## On the effective electron masses of crystals that contain bismuth

For 8 crystals that contain bismuth, the effective electron masses were calculated in GPAW with WC, and the table collects the results. Structural relaxation had been done separately, with r2SCAN. The mean atomic mass came from the formula, not from the calculations.

\begin{tabular}{lrrr}
\hline
crystal & structure & electron mass (mₑ) & mean atomic mass (u) \\
\hline
BiSeI & Pnma & 0.3 & 138.28 \\
MoBiF6 & R-3 & 0.9 & 52.36 \\
Bi4Se4I3Cl & Pm & 0.4 & 130.66 \\
Bi4Se4ICl3 & Pm & 0.4 & 115.42 \\
Sr2NbBiO6 & Amm2 & 2.8 & 57.31 \\
CsMo2BiO8 & P-3m1 & 1.5 & 55.15 \\
GaAg2BiS4 & I-42m & 0.6 & 77.84 \\
CuAgBi2O4 & P-6m2 & 0.4 & 81.67 \\
\hline
\end{tabular}

Sr2NbBiO6 had the largest effective electron mass, 2.8 mₑ, and BiSeI the smallest, 0.3 mₑ. A higher mean atomic mass tended to go with a smaller effective electron mass. This did not hold for Sr2NbBiO6 and MoBiF6. Sr2NbBiO6 had a higher mean atomic mass (57.31 u, against 52.36 u for MoBiF6), and yet its effective electron mass was larger: 2.8 mₑ against 0.9 mₑ. The mean effective electron mass was 1.6 mₑ for the 3 crystals that contain oxygen, against 0.5 mₑ for the rest.

Whether all of these crystals can be made was not settled by the calculations, and some are known only on paper.